### Crystals of two elements: transverse speed of sound, bulk modulus, longitudinal speed of sound and Young's modulus

The table holds transverse speed of sound, bulk modulus, longitudinal speed of sound and Young's modulus for 7 crystals of two elements. The values come from PET-OMAD-S calculations run in UPET.

```
crystal   structure  transverse speed of sound (km/s)  bulk modulus (GPa)  longitudinal speed of sound (km/s)  Young's modulus (GPa)
WN        NiAs type                               3.7               377.5                                6.38                 551.62
NbRe2     CdI2 type                               2.3               291.4                                4.97                 244.26
MoP          I4_1md                               3.5               220.3                                6.76                 237.44
TiSi           Cmmm                               3.3               134.1                                6.70                 133.71
AgPd3    Cu3Au type                               1.9               158.3                                4.27                 117.50
Ba2Si          Pnma                               1.7                23.6                                2.99                  33.91
AgPb3    Cu3Au type                               0.8                47.0                                2.25                  22.21
```

Of all entries, WN has the highest bulk modulus, at 377.5 GPa, and Ba2Si the lowest, at 23.6 GPa. The tendency is clear but not strict: a higher Young's modulus usually means a higher bulk modulus. TiSi and AgPd3 do not fit. The Young's modulus is higher for TiSi (133.71 GPa against 117.50 GPa), while the bulk modulus of TiSi is lower (134.1 GPa against 158.3 GPa).